Table: band gap and volume per atom of crystals that contain indium

For 9 crystals that contain indium, the band gap and volume per atom were calculated with LAK in VASP. The results are given below. Mean atomic masses are taken from the chemical formulas, not from the calculations.

| crystal | mean atomic mass (u) | band gap (eV) | volume per atom (Å³) |
|---|---|---|---|
| InAlN2 (Pmc2_1) | 42 | 2.01 | 13.06 |
| Al2GaInP4 (Pm) | 45 | 1.98 | 22.21 |
| AlGaInN3 (Imm2) | 42 | 1.79 | 12.65 |
| Al2InAs3 (I-4m2) | 66 | 1.76 | 25.49 |
| AlIn3Sb4 (Pm) | 107 | 0.27 | 35.70 |
| NaIn (CsCl type) | 69 | 0.00 | 27.36 |
| MgIn (CsCl type) | 70 | 0.00 | 23.65 |
| InTe (rock salt) | 121 | 0.00 | 32.61 |
| InNiAu2Sn (P3m1) | 137 | 0.00 | 21.42 |

- Crystals that contain aluminium, 5 in total, average 1.56 eV in band gap, compared with 0.00 eV for the remaining ones.
- The band gap mostly decreases as the mean atomic mass increases, with some exceptions.
- One exception is AlIn3Sb4 compared with NaIn. Its mean atomic mass of 107 u exceeds the 69 u of NaIn, while its band gap of 0.27 eV is larger than the 0.00 eV of NaIn.